Computed values of the density of states near the Fermi level, Fermi velocity, density and mean nearest-neighbour distance are given for 11 crystals that contain arsenic. We used r2SCAN within VASP.

| crystal | DOS within 0.2 eV of the Fermi level (states/eV per atom) | mean Fermi velocity (×10⁵ m/s) | density (g/cm³) | mean nearest-neighbour distance (Å) |
|---|---|---|---|---|
| Ag3As (Pmm2) | 0.282 | 7.66 | 9.259 | 2.8730 |
| ZrAs (rock salt) | 0.495 | 7.49 | 6.776 | 2.7305 |
| Zn2AsBr (R-3m) | 0.165 | 7.00 | 5.782 | 2.6471 |
| TaAs (rock salt) | 0.781 | 6.48 | 11.793 | 2.6215 |
| TaAs (wurtzite) | 1.143 | 3.81 | 11.428 | 2.6038 |
| CrAs (NiAs type) | 0.407 | 4.04 | 6.199 | 2.5712 |
| OsPbAsP (P3m1) | 0.629 | 4.58 | 8.415 | 2.4224 |
| CoAs (NiAs type) | 0.592 | 5.11 | 8.277 | 2.3875 |
| FeSiAs (half-Heusler) | 0.635 | 4.19 | 6.364 | 2.3788 |
| In2AsN (P3m1) | 0.150 | 3.33 | 6.143 | 2.2988 |
| GaBAsN (Pmm2) | 0.365 | 5.39 | 5.177 | 1.8255 |

The density of states near the Fermi level reaches its maximum of 1.143 states/eV per atom for TaAs (wurtzite). Its minimum, 0.150 states/eV per atom, belongs to In2AsN. Crystals with a higher density of states near the Fermi level tend to have a higher density. The trend is not strict. The trend does not hold for FeSiAs and Ag3As. FeSiAs has a density of states near the Fermi level of 0.635 states/eV per atom, which is higher than the 0.282 states/eV per atom of Ag3As. Its density of 6.364 g/cm³ is still lower than the 9.259 g/cm³ of Ag3As. The comparison of GaBAsN with In2AsN gives another counterexample. For GaBAsN, the density of states near the Fermi level is 0.365 states/eV per atom, and for In2AsN, it is 0.150 states/eV per atom. Despite the higher density of states near the Fermi level, GaBAsN has a density of 5.177 g/cm³, which is lower than the 6.143 g/cm³ of In2AsN.